### Computed formation energy and minimum direct gap of crystals of space group P4/mmm that contain bromine

I calculated the formation energy and minimum direct gap of 13 crystals of space group P4/mmm that contain bromine with PBEsol in VASP 6.6.1, and the results are in the table below. The mean atomic mass is given by the formula alone, so it is not a calculated result.

| crystal | formation energy (eV/atom) | mean atomic mass (u) | minimum direct gap (eV) |
|---|---|---|---|
| Na4BrCl3 | -1.6565 | 34.78 | 3.38 |
| K3I2Br | -1.6427 | 75.17 | 3.47 |
| Cs3KIBrCl2 | -1.8422 | 89.44 | 4.08 |
| Cs3NaIBrCl2 | -1.7441 | 87.43 | 3.57 |
| K4HBr3 | -1.4106 | 49.64 | 3.61 |
| Cs2YAgBr6 | -1.6675 | 94.20 | 2.12 |
| Cs2PdBr4 | -1.3383 | 98.84 | 1.43 |
| CsBr2Cl | -1.1360 | 82.04 | 1.70 |
| Cs2GePbBr6 | -1.3141 | 102.51 | 0.60 |
| Rb5PBr2 | -0.8800 | 77.27 | 0.75 |
| CsKPb2Br6 | -1.3410 | 106.58 | 1.45 |
| Tl3I2Br | -0.7742 | 157.81 | 1.68 |
| Rb3I2Br | -1.6835 | 98.35 | 3.53 |

The smallest minimum direct gap belongs to Cs2GePbBr6, at 0.60 eV. The largest belongs to Cs3KIBrCl2, at 4.08 eV. There is a general tendency for the minimum direct gap to fall as the formation energy rises, though not in every case. This does not hold for K4HBr3 and Cs2YAgBr6. Although K4HBr3 has a higher formation energy, -1.4106 eV/atom against -1.6675 eV/atom, its minimum direct gap of 3.61 eV is larger than the 2.12 eV of Cs2YAgBr6. Of Tl3I2Br and Cs2GePbBr6, Tl3I2Br has the higher formation energy, -0.7742 eV/atom to -1.3141 eV/atom, and still its minimum direct gap (1.68 eV) is larger than that of Cs2GePbBr6 (0.60 eV). So this pair breaks the tendency too. For the 5 crystals that contain iodine, the average minimum direct gap is 3.27 eV. For all the others it is 1.88 eV. Cs2YAgBr6 and Rb3I2Br have nearly the same formation energy (-1.6675 eV/atom and -1.6835 eV/atom), but clearly different minimum direct gaps: 2.12 eV against 3.53 eV.